**Defect formation energy and density of states near the Fermi level of point defects in crystals that contain cobalt**

The table lists the defect formation energy and density of states near the Fermi level of 18 point defects in crystals that contain cobalt, calculated with PBE in GPAW.

| crystal | crystal structure | defect | defect formation energy (eV) | DOS within 0.4 eV of the Fermi level (states/eV per atom) |
|---|---|---|---|---|
| Co3NiSi8 | Cmmm | Co vacancy (site 2 of 2), cell of 23 atoms | 2.582 | 0.28 |
| TiGa5Co | P4/mmm | Ga interstitial, cell of 29 atoms | 2.423 | 0.52 |
| ScTiCo4 | F-43m | Ti vacancy, cell of 23 atoms | 2.329 | 1.27 |
| Co2Ir | Immm | Ir vacancy, +4.5% biaxial strain in the (010) plane, cell of 23 atoms | 2.185 | 1.54 |
| CoAgAs4 | P2_1/c | Co vacancy, cell of 23 atoms | 1.758 | 0.43 |
| Al3FeCo4 | Im-3m | Co-on-Al antisite, cell of 32 atoms | 1.640 | 0.57 |
| Al6Co5Ru | P4/mmm | Al-on-Co antisite (site 2 of 3), cell of 24 atoms | 1.440 | 0.46 |
| CoNi3Si8 | Cmmm | Si vacancy (next to 4 Ni), cell of 23 atoms | 1.224 | 0.28 |
| Fe2Co2NiPt | P4mm | Co vacancy (13-fold site), cell of 23 atoms | 1.052 | 0.86 |
| CoAuAs2 | P-3m1 | As vacancy, cell of 35 atoms | 1.033 | 0.69 |
| Al3CoNi2 | Cmmm | Ni vacancy, cell of 23 atoms | 0.949 | 0.51 |
| MnGaCo2 | Heusler | Ga-on-Co antisite, cell of 32 atoms | 0.867 | 0.59 |
| Al5Co4Ni | P4/m | Co vacancy, cell of 29 atoms | 0.804 | 0.50 |
| CoNiSi4 | R-3m | Ni-on-Si antisite (4-fold site), cell of 24 atoms | 0.797 | 0.39 |
| CoAuSi4 | C2/m | Au vacancy, −0.8% biaxial strain in the (10-10) plane, cell of 23 atoms | 0.459 | 0.29 |
| YCoIrSi2 | I-4m2 | H interstitial, cell of 26 atoms | 0.262 | 0.45 |
| Co2Cu2SbAs | P4mm | Cu vacancy (next to 4 As, 4 Co and 1 Sb), cell of 23 atoms | -0.066 | 0.68 |
| TiCrCo4 | F-43m | Ti-on-Co antisite, cell of 24 atoms | -0.100 | 1.41 |

The highest defect formation energy in the table belongs to the Co vacancy in Co3NiSi8 (2.582 eV), the lowest to the Ti-on-Co antisite in TiCrCo4 (-0.100 eV). Here density of states near the Fermi level and defect formation energy vary without a clear connection. The density of states near the Fermi level hardly separates the Ga interstitial in TiGa5Co (0.52 states/eV per atom) from the Ni vacancy in Al3CoNi2 (0.51 states/eV per atom). Their defect formation energy does: 2.423 eV against 0.949 eV. The energies are for neutral defects, with the pure elements as the source and sink of atoms.